### Density, formation energy and volume per atom of crystals of space group R-3m

The density, formation energy and volume per atom given here for 9 crystals of space group R-3m are calculated values, obtained with optB88-vdW in SIESTA. No calculation is involved in the mean atomic mass, which is given by the formula of each crystal.

```
crystal   density (g/cm³)  mean atomic mass (u)  formation energy (eV/atom)  volume per atom (Å³)
RuMoN2               9.23                 56.26                       −0.07                 10.12
GeSb2S4              4.51                 63.48                       −0.18                 23.39
Ga4Te5Se             6.02                 99.59                       −0.22                 27.46
Sn2SeS               5.31                 87.11                       −0.61                 27.22
Cd2SeS               6.35                 83.96                       −0.64                 21.97
Pb2SeS               7.61                131.36                       −0.73                 28.66
Bi2SeO2              8.51                105.79                       −0.90                 20.64
Ti2PTe2              5.56                 76.38                       −0.95                 22.80
VMoN2                7.60                 43.73                       −0.96                  9.56
```

- With 28.66 Å³, the volume per atom of Pb2SeS is the largest in the table. That of VMoN2, 9.56 Å³, is the smallest.
- In most cases, the volume per atom is larger where the mean atomic mass is higher.
- The tendency is not followed by Bi2SeO2 and GeSb2S4. Although the mean atomic mass of Bi2SeO2 is higher (105.79 u against 63.48 u), its volume per atom is smaller than that of GeSb2S4 (20.64 Å³ against 23.39 Å³).
- The 5 crystals that contain selenium have a mean volume per atom of 25.19 Å³, against 16.47 Å³ for the remaining ones.